I calculated the maximum atomic spin moments of 9 crystals that contain iron with HSE06, using the unnamed plane-wave code, and collected the results in the table below. Before these calculations, the crystal structures were relaxed with PBE. Unlike the other columns, the mean atomic mass needs no calculation beyond the formula.

```
crystal	max. spin moment of an atom (μB)	mean atomic mass (u)
FePb (P2_13)	3.2	131.52
FeSb3 (Im-3)	1.5	105.28
GeFe2O4 (spinel)	3.5	35.47
Fe14CoNiN4 (I4/mmm)	3.1	47.77
CaNbFePbO6 (F-43m)	4.1	49.20
AlFe6BiN2 (Fm-3m)	2.4	59.90
BiFeO3 (cubic perovskite)	4.0	62.56
FeS (I-4m2)	3.2	43.95
FeSi (C2/m)	2.4	41.97
```

Knowing the maximum atomic spin moment of a crystal in this table tells little about its mean atomic mass.